Density, Young's modulus, elastic constant C33 and elastic constant C13 of crystals of space group R3m, calculated values

Using SevenNet with SevenNet-l3i5+D3(BJ), the density, Young's modulus, elastic constant C33 and elastic constant C13 were calculated for 11 crystals of space group R3m, and the results are collected below.

```
crystal	density (g/cm³)	Young's modulus (GPa)	C33 (GPa)	C13 (GPa)
Al2AsP	3.108	93.80	147.5	52.1
InBPN	5.074	100.32	251.6	86.9
YSc2In2N5	6.344	257.04	321.7	112.7
YSc5In2N8	5.659	275.58	341.3	111.7
InBiTeSe2	7.292	36.67	55.4	35.5
AlInO3	5.692	215.00	303.6	119.7
MgZn3HgS5	4.540	57.39	117.3	47.6
WS2	7.926	84.50	57.8	17.4
Zn2PI	4.850	39.76	64.0	14.7
ZnGeN2	5.915	190.48	319.2	87.3
CeZrS2O2	4.729	44.91	50.5	25.9
```

Among the crystals listed, AlInO3 has the highest elastic constant C13 (119.7 GPa) and Zn2PI the lowest (14.7 GPa). The table shows a tendency for Young's modulus and elastic constant C13 to increase together: where the Young's modulus is higher, the elastic constant C13 is mostly higher. The tendency does not hold for YSc5In2N8 and AlInO3. Although YSc5In2N8 has a higher Young's modulus (275.58 GPa, against 215.00 GPa for AlInO3), its elastic constant C13 of 111.7 GPa is lower than the 119.7 GPa of AlInO3. Separating the table into the 4 crystals that contain nitrogen and the rest gives mean values of elastic constant C13 of 99.7 GPa and 44.7 GPa, respectively.